The table below lists the density of states near the Fermi level and work function of 12 films with (10-10) faces, calculated with PBE in VASP 6.6.1. The geometries used here come from an earlier relaxation with PBEsol.

| crystal | crystal structure | film | DOS within 0.2 eV of the Fermi level (states/eV per atom) | work function (eV) |
|---|---|---|---|---|
| LiC6(10-10) | P6/mmm | 3.7 Å | 0.18 | 6.22 |
| Al2Cu(10-10) | CdI2 type | 7.4 Å | 0.32 | 4.10 |
| TaN(10-10) | P-62m | 7.5 Å | 0.37 | 4.29 |
| TaMoN2(10-10) | P-3m1 | 7.4 Å | 0.43 | 4.36 |
| NbC(10-10) | NiAs type | 8.0 Å | 0.47 | 3.53 |
| Tc(10-10) | hcp | 11.8 Å | 0.95 | 4.45 |
| ScTe(10-10) | NiAs type | 3.5 Å | 1.02 | 3.71 |
| Hf(10-10) | hcp | 13.7 Å | 1.17 | 3.91 |
| Ru(10-10) | hcp | 14.0 Å | 1.23 | 4.79 |
| Ti2O(10-10) | CdI2 type | 7.7 Å | 1.42 | 3.60 |
| Sc(10-10) | hcp | 5.7 Å | 1.56 | 3.46 |
| Pd(10-10) | P6_3/mmc | 9.5 Å | 2.14 | 5.18 |

Within this set, the density of states near the Fermi level does not follow the work function in any clear way. The highest density of states near the Fermi level in the table belongs to Pd(10-10), with 2.14 states/eV per atom. The lowest belongs to LiC6(10-10), with 0.18 states/eV per atom. Compare NbC(10-10) and Ti2O(10-10). Their work functions are close (3.53 eV and 3.60 eV), while their densities of states near the Fermi level are not (0.47 states/eV per atom and 1.42 states/eV per atom).